# Crystals that contain gallium compared by magnetocrystalline anisotropy energies

The table lists magnetocrystalline anisotropy energies for 8 crystals that contain gallium, calculated with PBEsol in GPAW 26.7.0. The mean atomic mass is not a calculated result but follows from the formula.

```
crystal,structure,mean atomic mass (u),"magnetic anisotropy, positive for an easy axis (meV/atom)"
GaFe3,P6_3/mmc,59.3,-0.155
MnGaNi2,I4/mmm,60.5,-0.114
Mn6AlGa,P4/mmm,53.3,-0.074
GaFe3Co4,P4/mmm,59.1,-0.007
Mn3Ga,Cu3Au type,58.6,0.000
Sc2GaCo,P4/mmm,54.6,0.002
Ga2Fe4Co,R-3m,60.3,0.061
GaCo4Ni3,P4/mmm,60.2,0.118
```

A plot of magnetocrystalline anisotropy energy against mean atomic mass for these crystals would show scatter rather than a trend. Mean magnetocrystalline anisotropy energy: 0.043 meV/atom for the 4 crystals that contain cobalt, -0.086 meV/atom for the remaining ones.